**Formation energy, lattice parameter a and density of crystals of space group I4/mmm that contain boron**

We calculated the formation energy, lattice parameter a and density of 7 crystals of space group I4/mmm that contain boron with r2SCAN, running the calculations in VASP. The table gathers the results.

```json
[
  {"crystal": "KAu2BN2", "formation energy (eV/atom)": 0.32, "a (Å)": 4.1343, "density (g/cm³)": 8.414},
  {"crystal": "KCu2BN2", "formation energy (eV/atom)": -0.04, "a (Å)": 3.9067, "density (g/cm³)": 4.719},
  {"crystal": "Sc2Si2B", "formation energy (eV/atom)": -0.12, "a (Å)": 3.8274, "density (g/cm³)": 2.794},
  {"crystal": "Sc2Ge2B", "formation energy (eV/atom)": -0.18, "a (Å)": 3.8687, "density (g/cm³)": 4.236},
  {"crystal": "BaRh2B2", "formation energy (eV/atom)": -0.58, "a (Å)": 3.9119, "density (g/cm³)": 6.921},
  {"crystal": "BaIr2B2", "formation energy (eV/atom)": -0.60, "a (Å)": 3.9439, "density (g/cm³)": 10.131},
  {"crystal": "Sc2BC2", "formation energy (eV/atom)": -0.76, "a (Å)": 3.3408, "density (g/cm³)": 3.478}
]
```

For lattice parameter a, the table runs from 3.3408 Å for Sc2BC2 up to 4.1343 Å for KAu2BN2. Sort the rows by density and the lattice parameter a mostly climbs along with it, so a higher density usually means a larger lattice parameter a.

The trend breaks for BaIr2B2 and KAu2BN2: BaIr2B2 has a higher density (10.131 g/cm³, against 8.414 g/cm³ for KAu2BN2), but the lattice parameter a of BaIr2B2 is smaller, at 3.9439 Å against 4.1343 Å. The 3 crystals that contain scandium have a mean lattice parameter a of 3.6790 Å. For the others the mean is 3.9742 Å.